**Computed density of states near the Fermi level, change in volume per atom and distance to the site's neighbours for point defects in crystals that contain niobium**

Here you'll find 8 point defects in crystals that contain niobium. For each, the density of states near the Fermi level, change in volume per atom and distance to the site's neighbours were calculated with r2SCAN in the unnamed code.

\begin{tabular}{lrrrrr}
\hline
crystal & crystal structure & defect & DOS within 0.4 eV of the Fermi level (states/eV per atom) & change in volume (\%) & mean distance to neighbours (Å) \\
\hline
Nb & bcc & La-doped, cell of 32 atoms & 1.340 & 1.44 & 2.955 \\
Nb3Te & Pm-3n & 25\% Se & 0.523 & -1.86 & 2.902 \\
Ta2NbW5 & P2/m & 12.5\% Hf & 0.592 & 0.50 & 2.826 \\
TaNb3Al12 & P2/m & Ge-doped, cell of 32 atoms & 0.188 & 0.00 & 2.823 \\
NbIr3 & Cu3Au type & 8.33\% Co & 0.404 & -1.46 & 2.715 \\
NbN & NiAs type & Pb-doped, cell of 36 atoms & 0.238 & 2.54 & 2.440 \\
Nb2C & CdI2 type & Zr-doped, cell of 27 atoms & 0.453 & 0.97 & 2.278 \\
Ta2Nb4C3 & Cm & W-doped, cell of 27 atoms & 0.330 & -0.78 & 2.154 \\
\hline
\end{tabular}

The largest change in volume per atom in the table belongs to Pb-doped NbN, at 2.54 %, and the smallest change in volume per atom belongs to Nb3Te with 25% Se, at -1.86 %. In this table, the change in volume per atom and the density of states near the Fermi level don't seem to be related in any clear way.